## The band gap and mean nearest-neighbour distance of crystals that contain barium

The entries of the following table give the band gap and mean nearest-neighbour distance of 8 crystals that contain barium, as computed with PBEsol+D3(BJ) in GPAW 26.7.0. The column for the mean atomic mass requires no calculation, as its values are determined by the chemical formula alone.

| crystal | structure | band gap (eV) | mean atomic mass (u) | mean nearest-neighbour distance (Å) |
|---|---|---|---|---|
| BaS | rock salt | 1.905 | 84.70 | 3.138 |
| BaCaAsI | Pmm2 | 0.553 | 94.81 | 2.920 |
| BaClF | P4/nmm | 5.175 | 63.93 | 2.785 |
| BaSr2Hg3 | P-3m1 | 0.000 | 152.39 | 3.343 |
| BaCaIN | Pmm2 | 0.000 | 79.58 | 2.552 |
| BaHg3 | Cu3Au type | 0.000 | 184.78 | 3.395 |
| BaIF | P4/nmm | 3.644 | 94.41 | 2.938 |
| BaBrF | P4/nmm | 4.618 | 78.74 | 2.854 |

For BaClF 5.175 eV, BaBrF 4.618 eV, BaIF 3.644 eV, each step down the group of the varying element lowers the band gap. Sorting the crystals by mean atomic mass reveals a general tendency for the band gap to be smaller where the mean atomic mass is higher. Comparing BaCaAsI with BaCaIN shows a departure from the tendency: BaCaAsI has the higher mean atomic mass (94.81 u versus 79.58 u) but the larger band gap (0.553 eV versus 0.000 eV). BaCaIN and BaBrF have almost the same mean atomic mass, 79.58 u and 78.74 u, yet their values of the band gap differ clearly, at 0.000 eV and 4.618 eV. Averaged over the 3 crystals that contain fluorine, the band gap is 4.479 eV, compared with 0.492 eV for the others.